### Computed density and mean nearest-neighbour distance of selected crystals that contain tellurium

This table collects calculated density and mean nearest-neighbour distance for 14 crystals that contain tellurium. The calculations were carried out in UPET with PET-OMat-S+D3(BJ).

```
crystal	structure	density (g/cm³)	mean nearest-neighbour distance (Å)
Ga4TeS3	P3m1	4.457	2.414
AlGaTeSe	Pm	4.630	2.515
MgZn2Te2Se	Imm2	4.906	2.579
AlGa3Te2Se2	P3m1	4.964	2.521
AlAgTeSe	I2_12_12_1	5.237	2.527
NaLaTe2	R-3m	5.247	3.206
GaTe	R3m	5.503	2.566
Cd3Te2S	P31m	5.529	2.656
Zn2CdTe2Se	P3m1	5.640	2.584
InTeI	P2_1/c	5.787	2.896
Cd3HgTe4	Cm	6.248	2.826
ZnCd2HgTe4	I-4	6.287	2.714
GaTlTeSe	R3m	6.750	2.670
HgZnTe2	P-4m2	6.868	2.697
```

Looking at the density, the two ends of the range are HgZnTe2 at 6.868 g/cm³ and Ga4TeS3 at 4.457 g/cm³. There is a general tendency for the mean nearest-neighbour distance to be larger where the density is higher. GaTlTeSe goes against this. Its density is higher than that of NaLaTe2 (6.750 g/cm³ against 5.247 g/cm³), yet its mean nearest-neighbour distance is smaller (2.670 Å against 3.206 Å). Another case that does not fit is HgZnTe2 against InTeI. Although HgZnTe2 has the higher density, at 6.868 g/cm³ rather than 5.787 g/cm³, its mean nearest-neighbour distance of 2.697 Å is smaller than the 2.896 Å calculated for InTeI. With nearly equal density, 5.237 g/cm³ for AlAgTeSe and 5.247 g/cm³ for NaLaTe2, the two crystals still have a clearly different mean nearest-neighbour distance, 2.527 Å and 3.206 Å. The mean density is 6.468 g/cm³ for the 3 crystals that contain mercury and 5.332 g/cm³ for all the others.